# Table of densities of states near the Fermi level for crystals that contain sulfur

For 14 crystals that contain sulfur, the densities of states near the Fermi level were calculated with RPBE in GPAW 26.7.0 and are given in the table. Structure relaxation had been done separately with PBE+D3(BJ). The mean atomic mass is given by the composition and needs no calculation.

```
crystal,structure,mean atomic mass (u),DOS within 0.2 eV of the Fermi level (states/eV per atom)
Re2TeS3,P3m1,99,0.718
TaPtS4,P2/m,84,0.573
NbWSe2S2,P-6m2,83,0.458
VWSe2S2,P-6m2,76,0.225
TiWSe2S2,P-6m2,76,0.202
LiW3S6,P-3m1,75,0.483
TaMoS4,P-6m2,68,0.387
VPtS4,P2/m,62,0.418
V2Se2S,P-3m1,58,0.658
NbSnS4,P2/m,57,0.451
MoS2,CdI2 type,53,0.422
LiRu3S6,P-3m1,50,1.113
LiMo3S6,P-3m1,49,0.561
LiTi3S6,P-3m1,34,0.355
```

Of all entries, LiRu3S6 has the highest density of states near the Fermi level (1.113 states/eV per atom) and TiWSe2S2 the lowest density of states near the Fermi level (0.202 states/eV per atom). Sorting by the density of states near the Fermi level gives no clear order in the mean atomic mass. For the 4 crystals that contain tungsten, the mean density of states near the Fermi level is 0.342 states/eV per atom, against 0.566 states/eV per atom for the rest.